Listed here are 10 crystals that contain aluminium together with their band gaps, which were obtained from PBEsol calculations in GPAW 26.7.0. The mean atomic mass is not a calculated result but follows directly from the chemical formula.

| crystal | mean atomic mass (u) | band gap (eV) |
|---|---|---|
| Li2AlInS4 (I-4) | 35.49 | 2.87 |
| NaAlAgBS4 (I-4) | 37.11 | 2.23 |
| Al5As4P (Cm) | 46.56 | 1.31 |
| Al2InSbP2 (Cm) | 58.75 | 0.99 |
| Al4SbAs2P (Amm2) | 51.31 | 0.57 |
| AlGaCu2Te4 (Pc) | 91.77 | 0.53 |
| GaAlSb2 (Pm) | 85.06 | 0.43 |
| Al4NiRh2Ir (Pmm2) | 70.58 | 0.00 |
| Al3Pd4Ge (R3) | 72.41 | 0.00 |
| Al2GaBi3 (Imm2) | 125.10 | 0.00 |

In most cases, a larger band gap goes together with a lower mean atomic mass. An exception is AlGaCu2Te4: its band gap (0.53 eV) is larger than that of Al4NiRh2Ir (0.00 eV), yet its mean atomic mass, 91.77 u, is higher than that of Al4NiRh2Ir (70.58 u).